For 14 crystals of space group R3m, the minimum optical phonon frequency, mean nearest-neighbour distance, density and maximum zone-centre phonon frequency without LO shift were calculated with r2SCAN in the unnamed code and are given in the table.

| crystal | min. optical phonon at Γ (cm⁻¹) | mean nearest-neighbour distance (Å) | density (g/cm³) | max. phonon at Γ, no LO shift (cm⁻¹) |
|---|---|---|---|---|
| Al2O3 | 232.16 | 1.86 | 3.75 | 863.5 |
| InBSbAs | 25.78 | 2.29 | 6.12 | 699.1 |
| GaBAs2 | 90.61 | 2.18 | 5.28 | 645.4 |
| AlBAs2 | 96.26 | 2.18 | 4.26 | 636.7 |
| InBAs2 | 64.21 | 2.23 | 5.50 | 634.5 |
| Ga5AsP3N | 53.99 | 2.25 | 4.66 | 593.0 |
| Zn3BeSeS3 | 89.72 | 2.23 | 4.17 | 482.2 |
| AlIn4P5 | 41.62 | 2.49 | 4.32 | 439.2 |
| MgZn3SeS3 | 84.53 | 2.37 | 3.89 | 357.6 |
| Zn5Cd2Te6S | 19.75 | 2.62 | 5.51 | 307.9 |
| Hg2TeS | 15.89 | 2.63 | 7.59 | 235.2 |
| ZnCdSe2 | 28.49 | 2.50 | 5.43 | 227.3 |
| Zn2CdHgSe4 | 21.67 | 2.52 | 6.10 | 224.2 |
| CdSe | 28.04 | 2.66 | 5.51 | 195.3 |

Crystals with a higher minimum optical phonon frequency tend to have a smaller mean nearest-neighbour distance. This does not hold for AlIn4P5 and InBSbAs. The minimum optical phonon frequency of AlIn4P5 is higher, 41.62 cm⁻¹ against 25.78 cm⁻¹, while its mean nearest-neighbour distance is larger, 2.49 Å against 2.29 Å. The tendency is likewise not followed by MgZn3SeS3 when compared with Ga5AsP3N. With 84.53 cm⁻¹ against 53.99 cm⁻¹, the minimum optical phonon frequency of MgZn3SeS3 is higher, while its mean nearest-neighbour distance of 2.37 Å is larger than the mean nearest-neighbour distance of 2.25 Å found for Ga5AsP3N.